**Calculated distance to the site's neighbours and density of states near the Fermi level for point defects in crystals that contain tin**

For 9 point defects in crystals that contain tin, I calculated distance to the site's neighbours and density of states near the Fermi level with r2SCAN in GPAW 26.7.0, and the table collects them.

```
crystal    crystal structure         defect  mean distance to neighbours (Å)  DOS within 0.4 eV of the Fermi level (states/eV per atom)
TiSnSe2S2                  –  25% Bi, sheet                             2.80                                                       0.25
AuSn               NiAs type         25% Ti                             2.81                                                       0.54
CuAuSn2                 P3m1       16.7% In                             2.73                                                       0.32
Hf2SnC              P6_3/mmc          25% N                             2.27                                                       0.34
Si4GeSn3                P3m1       16.7% In                             2.60                                                       0.14
Ba2TaSnO6             P4/mmm          25% K                             2.93                                                       0.08
Ge3Sn                    R3m        8.33% P                             2.50                                                       0.16
SnO                        –   25% N, sheet                             2.18                                                       0.42
GeSnSe4                    –  25% Sb, sheet                             2.71                                                       0.18
```

For these crystals, knowing the density of states near the Fermi level tells you little about the distance to the site's neighbours.